# Crystals of three elements compared by mean nearest-neighbour distance and density

For 9 crystals of three elements we computed the mean nearest-neighbour distance and density at the PBE level in VASP. The results are given in the following table. The mean atomic mass is not a calculated result. It follows directly from the formula.

| crystal | mean nearest-neighbour distance (Å) | density (g/cm³) | mean atomic mass (u) |
|---|---|---|---|
| AlInAg2 (Pmm2) | 2.8586 | 7.691 | 89 |
| Ba2WO5 (Pnma) | 2.1162 | 7.006 | 67 |
| Al2NiAg (P2/m) | 2.6529 | 6.254 | 55 |
| GaIn5As6 (Pm) | 2.6160 | 5.282 | 91 |
| Zn3Cd4Se7 (Imm2) | 2.5621 | 5.264 | 86 |
| Ta3NbS10 (Pm) | 2.3684 | 4.569 | 68 |
| Al4AsN3 (Amm2) | 1.9860 | 3.514 | 28 |
| GaB4P5 (Cm) | 2.0093 | 3.355 | 27 |
| KTiS2 (R-3m) | 2.6656 | 2.966 | 38 |

Looking at the density, AlInAg2 comes out on top with 7.691 g/cm³, and KTiS2 comes last with 2.966 g/cm³. There is a tendency for a higher density to come with a higher mean atomic mass, with some exceptions. For Ba2WO5 against GaIn5As6 it works the other way: the higher density belongs to Ba2WO5 (7.006 g/cm³ against 5.282 g/cm³), but the mean atomic mass of Ba2WO5 is lower (67 u against 91 u). The lower density of GaIn5As6 comes from the space its atoms take up. Its volume per atom is 28.65 Å³, against 15.95 Å³ for Ba2WO5, which more than offsets the heavier atoms.